The numbers below are calculated, not measured. They give mean nearest-neighbour distances for 15 crystals of three elements, from PBE runs in Quantum ESPRESSO. The mean atomic mass column comes straight from the formula, not from the calculations.

| crystal | structure | mean atomic mass (u) | mean nearest-neighbour distance (Å) |
|---|---|---|---|
| TiMoN | Imma | 53 | 2.044 |
| RuSO | Pmn2_1 | 50 | 1.888 |
| Al2RhRu | P2/m | 64 | 2.576 |
| AlAsO4 | P3_121 | 28 | 1.724 |
| InCuO2 | P6_3/mmc | 53 | 1.938 |
| TaBrN | Cmmm | 92 | 2.247 |
| HfSiGe | Fdd2 | 93 | 2.686 |
| ZrTiGe2 | Pmn2_1 | 71 | 2.655 |
| Nb4CN3 | P-3m1 | 53 | 2.201 |
| Mn2TeS | C2/m | 67 | 2.631 |
| MgZnO2 | Pmn2_1 | 30 | 1.969 |
| MgIn2S4 | spinel | 55 | 2.535 |
| YB5C | P4mm | 22 | 1.766 |
| Cs3KCl4 | Pm-3m | 72 | 3.468 |
| CoPdO2 | R-3m | 49 | 1.940 |

Crystals with a larger mean nearest-neighbour distance mostly have a higher mean atomic mass as well. It's a tendency, not a rule. The trend breaks for Mn2TeS and TaBrN. Their mean nearest-neighbour distances are 2.631 Å and 2.247 Å, their mean atomic masses 67 u and 92 u. So Mn2TeS has the larger mean nearest-neighbour distance but a lower mean atomic mass. The mean nearest-neighbour distance ranges from 1.724 Å for AlAsO4 to 3.468 Å for Cs3KCl4.